For 7 crystals of the NiAs type, we calculated the lattice parameter c, density of states near the Fermi level and Fermi velocity with revPBE, using GPAW 26.7.0, and the results are collected in the table below. The mean atomic mass in the table is not a calculated result, but follows directly from the chemical formula.

| crystal | c (Å) | DOS within 0.2 eV of the Fermi level (states/eV per atom) | mean Fermi velocity (×10⁵ m/s) | mean atomic mass (u) |
|---|---|---|---|---|
| CoSe | 5.25 | 0.99 | 3.11 | 69 |
| PtSn | 5.53 | 0.40 | 9.14 | 157 |
| IrSn | 5.67 | 0.42 | 7.17 | 155 |
| WC | 5.77 | 0.29 | 4.02 | 98 |
| TiSe | 6.85 | 0.67 | 2.52 | 63 |
| ZrSe | 7.47 | 0.38 | 4.16 | 85 |
| YTe | 7.73 | 0.76 | 3.88 | 108 |

- Crystals with a higher Fermi velocity tend to have a higher mean atomic mass as well.
- Compare ZrSe with YTe. The Fermi velocity is higher for ZrSe (4.16 ×10⁵ m/s against 3.88 ×10⁵ m/s), but the mean atomic mass of ZrSe is lower (85 u against 108 u).
- For the 3 crystals that contain selenium, the mean Fermi velocity comes to 3.26 ×10⁵ m/s, against 6.05 ×10⁵ m/s for all others.